This table brings together 11 crystals of space group Cmmm that contain oxygen and their minimum optical phonon frequency, formation energy and shear modulus. The numbers come from MACE-MPA-0 calculations run in MACE 0.3.16.

<table>
<tr><th>crystal</th><th>min. optical phonon at Γ (cm⁻¹)</th><th>formation energy (eV/atom)</th><th>shear modulus (GPa)</th></tr>
<tr><td>LuNbO4</td><td>-190.08</td><td>-3.21</td><td>77.82</td></tr>
<tr><td>TaAlO4</td><td>124.98</td><td>-3.06</td><td>111.23</td></tr>
<tr><td>TiNb3O8</td><td>66.63</td><td>-2.75</td><td>82.00</td></tr>
<tr><td>Hf2GeSnO8</td><td>86.44</td><td>-2.71</td><td>97.91</td></tr>
<tr><td>HfGeO4</td><td>134.41</td><td>-2.68</td><td>104.27</td></tr>
<tr><td>ScPO4</td><td>71.75</td><td>-2.59</td><td>123.90</td></tr>
<tr><td>TiTeO4</td><td>-279.15</td><td>-2.06</td><td>60.48</td></tr>
<tr><td>Ba2Cu3O5</td><td>55.21</td><td>-1.53</td><td>46.08</td></tr>
<tr><td>GeTeO4</td><td>-163.03</td><td>-1.30</td><td>60.08</td></tr>
<tr><td>Bi2O5</td><td>-76.68</td><td>-0.75</td><td>20.38</td></tr>
<tr><td>HgPt3O6</td><td>71.07</td><td>-0.63</td><td>60.47</td></tr>
</table>

No crystal here goes above the formation energy of HgPt3O6, which is -0.63 eV/atom, or below that of LuNbO4, which is -3.21 eV/atom. As a rule of thumb, the shear modulus tends to be lower where the formation energy is higher. There are exceptions. Not all crystals follow this pattern. The formation energy is higher for ScPO4 (-2.59 eV/atom) than for LuNbO4 (-3.21 eV/atom), whereas the shear modulus of ScPO4 (123.90 GPa) is higher than that of LuNbO4 (77.82 GPa). If you see a negative frequency in this phonon table, read it as an imaginary frequency. It means the structure cannot stay stable in this form.